### Calculated transverse speed of sound and lattice parameter a of crystals with the zinc-blende structure

Below are transverse speed of sound and lattice parameter a of 10 crystals with the zinc-blende structure, all computed with PET-MAD-S 1.6 in UPET.

```
crystal  transverse speed of sound (km/s)   a (Å)
CdO                                 1.434  5.0643
InBi                                1.541  6.7478
GaBi                                1.824  6.3571
SiSn                                2.483  6.0290
AlSb                                2.514  6.1837
ZnO                                 2.627  4.5521
NbC                                 3.294  4.8340
BAs                                 4.796  4.7846
BP                                  7.248  4.5405
BN                                 10.243  3.6049
```

The highest transverse speed of sound belongs to BN (10.243 km/s), the lowest to CdO (1.434 km/s). A larger lattice parameter a tends to go with a lower transverse speed of sound. Against this tendency, the lattice parameter a of GaBi exceeds that of CdO (6.3571 Å against 5.0643 Å), while its transverse speed of sound is higher: 1.824 km/s against 1.434 km/s. Transverse speed of sound falls at each step down the group: BN 10.243 km/s, BP 7.248 km/s, BAs 4.796 km/s. For the 3 crystals that contain boron, the mean transverse speed of sound comes to 7.429 km/s. The remaining crystals give 2.245 km/s.